Computed density of states near the Fermi level and degree of spin polarisation near the Fermi level of selected crystals of three elements

For 13 crystals of three elements, the table lists density of states near the Fermi level and degree of spin polarisation near the Fermi level as calculated at the LDA level in GPAW 26.7.0. Before these calculations, I relaxed all structures with PBEsol. I did not calculate the mean atomic mass. It follows from the chemical formula.

```json
[
  {"crystal": "Fe2CoPt (I4/mmm)", "DOS within 0.2 eV of the Fermi level (states/eV per atom)": 1.2, "degree of spin polarisation (%)": 14, "mean atomic mass (u)": 91.4},
  {"crystal": "Fe2CoPd (P-6m2)", "DOS within 0.2 eV of the Fermi level (states/eV per atom)": 1.2, "degree of spin polarisation (%)": 56, "mean atomic mass (u)": 69.3},
  {"crystal": "FePd2Pt (Pmmm)", "DOS within 0.2 eV of the Fermi level (states/eV per atom)": 1.0, "degree of spin polarisation (%)": 28, "mean atomic mass (u)": 115.9},
  {"crystal": "FeCo2Pd (P4/mmm)", "DOS within 0.2 eV of the Fermi level (states/eV per atom)": 0.9, "degree of spin polarisation (%)": 64, "mean atomic mass (u)": 70.0},
  {"crystal": "Co6NiAg (P-6m2)", "DOS within 0.2 eV of the Fermi level (states/eV per atom)": 0.9, "degree of spin polarisation (%)": 65, "mean atomic mass (u)": 65.0},
  {"crystal": "FeNi2Pd (P4/mmm)", "DOS within 0.2 eV of the Fermi level (states/eV per atom)": 0.8, "degree of spin polarisation (%)": 63, "mean atomic mass (u)": 69.9},
  {"crystal": "CoCu6Pt (P4/mmm)", "DOS within 0.2 eV of the Fermi level (states/eV per atom)": 0.8, "degree of spin polarisation (%)": 58, "mean atomic mass (u)": 79.4},
  {"crystal": "VGe2Sn (P-4m2)", "DOS within 0.2 eV of the Fermi level (states/eV per atom)": 0.8, "degree of spin polarisation (%)": 62, "mean atomic mass (u)": 78.7},
  {"crystal": "NbCo2Pt (P4/mmm)", "DOS within 0.2 eV of the Fermi level (states/eV per atom)": 0.7, "degree of spin polarisation (%)": 15, "mean atomic mass (u)": 101.5},
  {"crystal": "MnRhGe (P-62m)", "DOS within 0.2 eV of the Fermi level (states/eV per atom)": 0.7, "degree of spin polarisation (%)": 44, "mean atomic mass (u)": 76.8},
  {"crystal": "Fe2PdPt (I4/mmm)", "DOS within 0.2 eV of the Fermi level (states/eV per atom)": 0.7, "degree of spin polarisation (%)": 42, "mean atomic mass (u)": 103.3},
  {"crystal": "Al5CoW2 (P4/mmm)", "DOS within 0.2 eV of the Fermi level (states/eV per atom)": 0.5, "degree of spin polarisation (%)": 50, "mean atomic mass (u)": 70.2},
  {"crystal": "MnAg2Sn (Heusler)", "DOS within 0.2 eV of the Fermi level (states/eV per atom)": 0.4, "degree of spin polarisation (%)": 38, "mean atomic mass (u)": 97.3}
]
```

Co6NiAg has the highest degree of spin polarisation near the Fermi level in the table, at 65 %, and Fe2CoPt the lowest, at 14 %. I see a general tendency for the mean atomic mass to decrease as the degree of spin polarisation near the Fermi level increases. Fe2PdPt and Fe2CoPt go against this: Fe2PdPt has the higher degree of spin polarisation near the Fermi level of the two (42 % against 14 %), yet its mean atomic mass is higher (103.3 u against 91.4 u). FeCo2Pd and Fe2CoPd likewise go against the tendency. Although FeCo2Pd has the higher degree of spin polarisation near the Fermi level of the two, at 64 % versus 56 % for Fe2CoPd, its mean atomic mass of 70.0 u is higher than that of Fe2CoPd, which is 69.3 u. Among the 5 entries that contain platinum, the degree of spin polarisation near the Fermi level averages 31 %. The remaining crystals average 55 %.